**Calculated values of mean nearest-neighbour distance, surface energy and band gap for films that contain arsenic**

The following table contains the calculated mean nearest-neighbour distance, surface energy and band gap for 8 films that contain arsenic. All values were obtained with PBE in GPAW 26.7.0.

| crystal | crystal structure | film | mean nearest-neighbour distance (Å) | surface energy (J/m²) | band gap (eV) |
|---|---|---|---|---|---|
| TaAs(100) | I4_1md | 5.2 Å | 2.582 | 2.3 | 0.00 |
| CoAsP(100) | P2_1 | 5.2 Å | 2.211 | 0.9 | 0.00 |
| Sr2LaTaAs4(100) | C2/m | 21.4 Å | 2.815 | 1.1 | 0.00 |
| Ca2As(100) | I4/mmm | 9.2 Å | 2.969 | 0.5 | 0.00 |
| NiAs(10-10) | NiAs type | 12.6 Å | 2.410 | 0.8 | 0.00 |
| NbVAs4(010) | Cm | 8.4 Å | 2.529 | 1.5 | 0.00 |
| CrCuAsBr(11-20) | R3m | 7.4 Å | 2.403 | 0.1 | 0.33 |
| Al2GaIn2As5(010) | Cm | 4.2 Å | 2.472 | 0.4 | 1.72 |

On the whole, the band gap and the surface energy moved in opposite directions: crystals whose band gap was larger mostly had a lower surface energy. An exception was Al2GaIn2As5(010), whose band gap of 1.72 eV exceeded the 0.33 eV of CrCuAsBr(11-20), while its surface energy of 0.4 J/m² was higher than the 0.1 J/m² of CrCuAsBr(11-20). The surface energy was highest for TaAs(100) (2.3 J/m²) and lowest for CrCuAsBr(11-20) (0.1 J/m²).